Table of band gap and formation energy for crystals that contain rubidium

This table contains 8 crystals that contain rubidium. Their band gap and formation energy were computed with PBEsol in GPAW 26.7.0. The mean atomic mass follows from the composition and is therefore not a calculated result.

| crystal | band gap (eV) | formation energy (eV/atom) | mean atomic mass (u) |
|---|---|---|---|
| Rb3Lu2P3 (R-3m) | 0.00 | -0.41 | 87.4 |
| Rb2CaH4 (I4/mmm) | 3.12 | -0.35 | 30.7 |
| Rb4Sb3Br3 (Cm) | 0.00 | -0.96 | 94.7 |
| Rb2KTi3P3Br6 (P-62m) | 0.00 | -1.09 | 61.7 |
| RbCl (CsCl type) | 4.97 | -1.96 | 60.5 |
| RbSr3AsSe2 (P4/mmm) | 0.00 | -1.29 | 83.0 |
| Cs3Rb5O4 (R3m) | 0.56 | -0.99 | 74.2 |
| RbFeBr4 (P4/mmm) | 0.26 | -0.94 | 76.8 |

As a rule, crystals whose band gap is larger have a lower mean atomic mass. The tendency is not followed by RbFeBr4 and Rb2KTi3P3Br6. Although the band gap of RbFeBr4 is larger (0.26 eV against 0.00 eV), its mean atomic mass is higher than that of Rb2KTi3P3Br6 (76.8 u against 61.7 u). The 3 crystals that contain bromine have a mean band gap of 0.09 eV, against 1.73 eV for the remaining ones.